## Minimum direct gap and ionisation energy for a set of films that contain hafnium

Below are the minimum direct gap and ionisation energy of 14 films that contain hafnium. They come from HSE06 calculations in VASP. The structures come from an earlier relaxation with PBEsol.

```
crystal          crystal structure                     film  minimum direct gap (eV)  ionisation energy (eV)
HfSnS3(010)                   Pnma                    7.4 Å                     2.31                     6.3
Hf2Ti2SO7(100)                   –    8 Å, S at the surface                     4.31                     8.2
HfPtSn2Te8(110)                  –  11 Å, Hf at the surface                     0.59                     5.2
HfTiSeO3(001)                    –   7 Å, Se at the surface                     2.27                     6.5
HfTiO4(001)                   P2/c                    5.0 Å                     4.44                     7.0
HfNb2O6(001)              P4_2/mnm                    4.5 Å                     3.12                     5.6
Hf2Ti2SeO7(100)                  –   8 Å, Se at the surface                     3.95                     7.8
ZrHfSe4(100)                 I-4m2                    7.9 Å                     1.44                     5.9
HfWO4(001)                    P2_1                   10.3 Å                     0.20                     2.8
Hf3S2O4(001)                     –    8 Å, S at the surface                     3.14                     7.3
HfO2(001)                     Pbca                   15.1 Å                     4.96                     8.2
RbHfAgTe3(010)              P2_1/m                   12.5 Å                     1.63                     5.1
HfTiTeO3(001)                    –   7 Å, Te at the surface                     1.32                     5.4
Hf3Se2O4(001)                    –   8 Å, Se at the surface                     2.13                     6.3
```

The largest minimum direct gap in the table belongs to HfO2(001) (4.96 eV). The smallest minimum direct gap belongs to HfWO4(001) (0.20 eV). The ionisation energy largely follows the minimum direct gap. Crystals with a larger minimum direct gap mostly show a higher ionisation energy. Compare HfNb2O6(001) with Hf3Se2O4(001). The minimum direct gap of HfNb2O6(001) is larger, at 3.12 eV against 2.13 eV. But its ionisation energy is lower, at 5.6 eV against 6.3 eV. Likewise, HfTiO4(001) has a larger minimum direct gap than Hf2Ti2SeO7(100) (4.44 eV vs. 3.95 eV) but a lower ionisation energy (7.0 eV vs. 7.8 eV). The mean minimum direct gap is 1.18 eV among the 3 crystals that contain tellurium and 2.93 eV among the remaining ones.